The following table presents the density of states near the Fermi level and defect formation energy of 19 nitrogen vacancies in crystals that contain nitrogen, as calculated with r2SCAN using VASP.

```json
[
  {"crystal": "TaNbCN", "crystal structure": "Pmm2", "defect": "N vacancy, cell of 31 atoms", "DOS within 0.4 eV of the Fermi level (states/eV per atom)": 0.48, "defect formation energy (eV)": 3.696},
  {"crystal": "W3Mo5N8", "crystal structure": "Cm", "defect": "N vacancy (site 6 of 6), cell of 31 atoms", "DOS within 0.4 eV of the Fermi level (states/eV per atom)": 0.37, "defect formation energy (eV)": 2.228},
  {"crystal": "ZrHfTi4N6", "crystal structure": "C2/m", "defect": "N vacancy (next to 6 Ti), cell of 23 atoms", "DOS within 0.4 eV of the Fermi level (states/eV per atom)": 0.39, "defect formation energy (eV)": 3.154},
  {"crystal": "WMoN2", "crystal structure": "P3m1", "defect": "N vacancy (next to 3 Mo and 1 W), cell of 35 atoms", "DOS within 0.4 eV of the Fermi level (states/eV per atom)": 0.64, "defect formation energy (eV)": 1.348},
  {"crystal": "Ti8N5", "crystal structure": "P-4m2", "defect": "N vacancy (site 3 of 4), cell of 25 atoms", "DOS within 0.4 eV of the Fermi level (states/eV per atom)": 0.59, "defect formation energy (eV)": 0.220},
  {"crystal": "VW2N3", "crystal structure": "Amm2", "defect": "N vacancy (next to 6 W), cell of 29 atoms", "DOS within 0.4 eV of the Fermi level (states/eV per atom)": 0.37, "defect formation energy (eV)": 0.169},
  {"crystal": "Ta4Nb4CN3", "crystal structure": "P3m1", "defect": "N vacancy (site 2 of 3), cell of 47 atoms", "DOS within 0.4 eV of the Fermi level (states/eV per atom)": 0.47, "defect formation energy (eV)": 3.273},
  {"crystal": "TaW7N8", "crystal structure": "Pm", "defect": "N vacancy (site 8 of 8), cell of 31 atoms", "DOS within 0.4 eV of the Fermi level (states/eV per atom)": 0.41, "defect formation energy (eV)": 0.491},
  {"crystal": "ZrHfN2", "crystal structure": "R-3m", "defect": "N vacancy, cell of 27 atoms", "DOS within 0.4 eV of the Fermi level (states/eV per atom)": 0.32, "defect formation energy (eV)": 3.718},
  {"crystal": "MoN", "crystal structure": "P6_3mc", "defect": "N vacancy (site 2 of 2), cell of 31 atoms", "DOS within 0.4 eV of the Fermi level (states/eV per atom)": 0.39, "defect formation energy (eV)": 2.322},
  {"crystal": "Hf4N3", "crystal structure": "I4/mmm", "defect": "N vacancy (site 1 of 2), cell of 34 atoms", "DOS within 0.4 eV of the Fermi level (states/eV per atom)": 0.42, "defect formation energy (eV)": -0.265},
  {"crystal": "Zr3HfNb2N6", "crystal structure": "P-6m2", "defect": "N vacancy (site 1 of 3), cell of 47 atoms", "DOS within 0.4 eV of the Fermi level (states/eV per atom)": 0.34, "defect formation energy (eV)": 3.784},
  {"crystal": "YIn3N4", "crystal structure": "Pm-3m", "defect": "N vacancy (next to 6 In), cell of 31 atoms", "DOS within 0.4 eV of the Fermi level (states/eV per atom)": 0.16, "defect formation energy (eV)": 1.919},
  {"crystal": "Ti8CN3", "crystal structure": "P-4m2", "defect": "N vacancy (site 2 of 2), cell of 23 atoms", "DOS within 0.4 eV of the Fermi level (states/eV per atom)": 0.65, "defect formation energy (eV)": 5.021},
  {"crystal": "Hf2Ti2C3N", "crystal structure": "R-3m", "defect": "N vacancy, cell of 31 atoms", "DOS within 0.4 eV of the Fermi level (states/eV per atom)": 0.23, "defect formation energy (eV)": 3.017},
  {"crystal": "HfTiCN", "crystal structure": "R3m", "defect": "N vacancy, cell of 27 atoms", "DOS within 0.4 eV of the Fermi level (states/eV per atom)": 0.27, "defect formation energy (eV)": 3.274},
  {"crystal": "Ti3Nb2CN4", "crystal structure": "Cm", "defect": "N vacancy (site 3 of 4), cell of 29 atoms", "DOS within 0.4 eV of the Fermi level (states/eV per atom)": 0.39, "defect formation energy (eV)": 2.812},
  {"crystal": "ZrTiCN", "crystal structure": "P4/mmm", "defect": "N vacancy, cell of 31 atoms", "DOS within 0.4 eV of the Fermi level (states/eV per atom)": 0.28, "defect formation energy (eV)": 2.875},
  {"crystal": "TiNbCN", "crystal structure": "C2/m", "defect": "N vacancy (next to 2 Nb and 4 Ti), cell of 31 atoms", "DOS within 0.4 eV of the Fermi level (states/eV per atom)": 0.36, "defect formation energy (eV)": 2.463}
]
```

The highest density of states near the Fermi level in the table belongs to the N vacancy in Ti8CN3, with 0.65 states/eV per atom. The lowest density of states near the Fermi level is that of the N vacancy in YIn3N4, with 0.16 states/eV per atom. The defect formation energy does not follow the density of states near the Fermi level in any recognizable way across the crystals listed.

Energies are given for neutral defects, with the pure elements serving as the reference for atoms added or removed.